### Change in volume per atom and distance to the site's neighbours computed for point defects in crystals that contain indium

This table contains calculated values of the change in volume per atom and distance to the site's neighbours for 13 point defects in crystals that contain indium. The calculations were made with r2SCAN+D3(BJ) in the unnamed code.

\begin{tabular}{lrrrr}
\hline
crystal & crystal structure & defect & change in volume (\%) & mean distance to neighbours (Å) \\
\hline
Mg2InSbN4 & Pmn2\_1 & Ge-doped, cell of 32 atoms & -1.488 & 1.870 \\
InB2N3 & P3m1 & Ge-doped, cell of 48 atoms & -1.536 & 1.989 \\
InSiTe3 & P-31m & P-doped, cell of 30 atoms & -2.207 & 2.214 \\
Y3Al2GaIn2N8 & Cm & Zr-doped, cell of 32 atoms & -1.735 & 2.248 \\
Ga2In3As5 & R3m & Ge-doped, cell of 30 atoms & -0.429 & 2.483 \\
Al4In3As4P3 & R3m & Si-doped, cell of 56 atoms & 0.249 & 2.502 \\
Ga2In2As3P & R3m & Hg-doped, cell of 32 atoms & -0.367 & 2.567 \\
AlGa5In2Se8 & P3m1 & Hg-doped, cell of 64 atoms & -0.144 & 2.622 \\
GaIn2Se3 & P1 & Cd-doped, cell of 36 atoms & 0.220 & 2.660 \\
In4As3P & Cmm2 & 8.33\% Sn & 1.341 & 2.738 \\
In2Ag2Se3S & C2 & Cl-doped, cell of 32 atoms & 2.152 & 2.795 \\
In2S3 & R-3c & Bi-doped, cell of 30 atoms & 3.574 & 2.927 \\
Ti2In5 & P4/mbm & 25\% Zr & 2.699 & 3.070 \\
\hline
\end{tabular}

The change in volume per atom mostly increases along with the distance to the site's neighbours. An exception is P-doped InSiTe3: its distance to the site's neighbours is larger than that of Ge-doped Mg2InSbN4 (2.214 Å against 1.870 Å), yet its change in volume per atom is smaller (−2.207 % against −1.488 %). Averaged over the 3 crystals that contain nitrogen, the change in volume per atom is −1.586 %. Over the other crystals it is 0.709 %.